Here are 13 crystals that contain silicon with their minimum optical phonon frequency, maximum zone-centre phonon frequency without LO shift and density. None of these numbers were measured. They come from PBEsol calculations run in VASP 6.6.1.

| crystal | min. optical phonon at Γ (cm⁻¹) | max. phonon at Γ, no LO shift (cm⁻¹) | density (g/cm³) |
|---|---|---|---|
| Si6SnPb (R3m) | 45.1 | 438.45 | 4.351 |
| Ca2SiGeO6 (Fm-3m) | −191.5 | 895.59 | 4.705 |
| IrSi2 (fluorite) | 268.1 | 316.92 | 9.018 |
| WMoSi (R3m) | 54.2 | 365.50 | 11.511 |
| LaIrSi3 (I4mm) | 115.2 | 386.45 | 7.757 |
| SiO2 (Fd-3m) | −85.8 | 1189.25 | 1.941 |
| Ti3SiO8 (Cmmm) | −149.5 | 820.46 | 4.272 |
| Pd2SiGe (P4mm) | 111.5 | 303.71 | 8.876 |
| HfSi2SnO8 (Immm) | 58.6 | 861.62 | 6.638 |
| PtWSi (half-Heusler) | 177.4 | 256.04 | 13.298 |
| TiSi4GeN8 (F-43m) | 261.3 | 950.93 | 4.552 |
| Si5C (I-4m2) | 118.7 | 585.48 | 2.579 |
| HfSiGe2O8 (Cmmm) | 61.1 | 853.28 | 6.811 |

PtWSi has the highest density in the table, at 13.298 g/cm³. SiO2 has the lowest, at 1.941 g/cm³. The maximum zone-centre phonon frequency without LO shift and the density tend to move in opposite directions. Where the maximum zone-centre phonon frequency without LO shift is higher, the density is usually lower. The tendency does not hold for Ca2SiGeO6 and Si5C. With 895.59 cm⁻¹ against 585.48 cm⁻¹, Ca2SiGeO6 has the higher maximum zone-centre phonon frequency without LO shift, but with 4.705 g/cm³ against 2.579 g/cm³, its density is higher.

Not every frequency in the table is a real one. The negative entries are imaginary frequencies. They signal that the structure is not stable in this arrangement.